We calculated the transverse speed of sound, density and longitudinal speed of sound of 9 crystals of space group C2/m at the SevenNet-l3i5 level with SevenNet 0.13.0. The values are listed in the table below.

| crystal | transverse speed of sound (km/s) | density (g/cm³) | longitudinal speed of sound (km/s) |
|---|---|---|---|
| Cu5AuSn6 | 1.45 | 8.5 | 3.39 |
| HfSi3Se8 | 2.15 | 5.5 | 3.83 |
| Sr2CuAuO4 | 2.17 | 6.6 | 4.28 |
| CdSnO3 | 1.98 | 6.5 | 4.53 |
| Ge2OF5 | 2.65 | 4.4 | 5.07 |
| Lu3In2N5 | 3.00 | 10.3 | 5.37 |
| Y3GaCu4O8 | 2.55 | 5.1 | 5.57 |
| YGa3Cu4O8 | 2.82 | 5.7 | 5.91 |
| Zr7NbN8 | 4.00 | 7.2 | 7.49 |

The values of transverse speed of sound span the interval between 1.45 km/s, for Cu5AuSn6, and 4.00 km/s, for Zr7NbN8. There is a broad tendency for the longitudinal speed of sound to increase with the transverse speed of sound: entries with a higher transverse speed of sound mostly show a higher longitudinal speed of sound. A comparison of HfSi3Se8 and CdSnO3 runs against this tendency. HfSi3Se8 has the higher transverse speed of sound of the two (2.15 km/s against 1.98 km/s), while its longitudinal speed of sound (3.83 km/s) is lower than that of CdSnO3 (4.53 km/s).

No conclusion about the synthesis of these crystals can be drawn from calculations of this type, and some of the structures exist only on paper.